### Table of mean nearest-neighbour distance and minimum direct gap, crystals of four elements

Here are mean nearest-neighbour distance and minimum direct gap of 10 crystals of four elements. Every number comes from a PBEsol calculation in CP2K.

```
crystal,structure,mean nearest-neighbour distance (Å),minimum direct gap (eV)
CrWMo2O12,Imm2,1.7601,0.50
HfTi2SiO8,Immm,1.8746,1.82
LuInCu2O4,P-3m1,1.9257,0.79
Ca2ZrTiO6,Pmm2,2.0054,2.98
SrYGaO4,I4mm,2.0646,4.15
BaCaSn2O6,P4/mmm,2.2314,0.63
LaCuSO,P4/nmm,2.3734,1.68
Al2InAsP2,I-4m2,2.4365,1.58
BaCdSO,Cmcm,2.4465,1.45
Hg2Pb6Se5S3,Pm,2.7834,0.62
```

Mean nearest-neighbour distance ranges from 1.7601 Å for CrWMo2O12 to 2.7834 Å for Hg2Pb6Se5S3. In this set, mean nearest-neighbour distance does not follow minimum direct gap in any clear way. With minimum direct gap at 0.63 eV and 0.62 eV, BaCaSn2O6 and Hg2Pb6Se5S3 are almost equal there, yet their mean nearest-neighbour distance differs: 2.2314 Å against 2.7834 Å.